The table lists the band gaps of 11 crystals of space group P4/mmm that contain fluorine, calculated with r2SCAN in GPAW 26.7.0. The calculations start from structures already relaxed with PBEsol. Unlike the other columns, the mean atomic mass follows directly from the formula.

```
crystal    band gap (eV)  mean atomic mass (u)
BiHF2               0.00                  62.0
TaSF2               0.00                  62.8
TaNbO4F2            1.65                  47.0
InHF2               1.74                  38.5
TaO2F               1.98                  58.0
Cs2HF               2.82                  71.5
ScHF2               3.63                  21.0
YHF2                4.65                  32.0
Na2BrF              5.38                  36.2
K2AlF5              7.43                  25.0
BaSrLi2F6           7.44                  35.3
```

- We split the table: the 3 crystals that contain tantalum average 1.21 eV in band gap, the others 4.14 eV.
- Crystals with a larger band gap mostly have a lower mean atomic mass.
- Cs2HF and TaNbO4F2 go against this tendency: Cs2HF has the larger band gap (2.82 eV against 1.65 eV), yet its mean atomic mass is higher (71.5 u against 47.0 u).